Substitution energy and density of states near the Fermi level in a set of germanium-doped crystals

We calculated the substitution energy and density of states near the Fermi level of 7 germanium-doped crystals with r2SCAN+rVV10 in the unnamed code, and the table collects the results.

| crystal | crystal structure | defect | substitution energy (eV) | DOS within 0.4 eV of the Fermi level (states/eV per atom) |
|---|---|---|---|---|
| Fe | fcc | Ge-doped, cell of 27 atoms | −0.6 | 0.811 |
| ThAl2 | cubic Laves | Ge-doped, cell of 24 atoms | 0.0 | 0.720 |
| AlGa8Ni6 | R-3 | Ge-doped, cell of 30 atoms | 0.4 | 0.260 |
| LuRu2Si2 | I4/mmm | Ge-doped, cell of 25 atoms | 0.7 | 0.431 |
| NiSi | P2_13 | Ge-doped, cell of 32 atoms | 0.7 | 0.332 |
| AlAs | NiAs type | Ge-doped, cell of 48 atoms | 1.3 | 0.196 |
| CoSi2 | fluorite | Ge-doped, cell of 24 atoms | 2.5 | 0.202 |

Ge-doped Fe has the highest density of states near the Fermi level in the table, 0.811 states/eV per atom, and Ge-doped AlAs the lowest, 0.196 states/eV per atom. Crystals with a higher density of states near the Fermi level mostly have a lower substitution energy. For Ge-doped LuRu2Si2 and Ge-doped AlGa8Ni6, the density of states near the Fermi level is 0.431 states/eV per atom and 0.260 states/eV per atom, and the substitution energy is 0.7 eV and 0.4 eV. Here the crystal with the higher density of states near the Fermi level has the higher substitution energy, against the tendency.

Only neutral defects appear, and their energies are taken relative to the pure elements.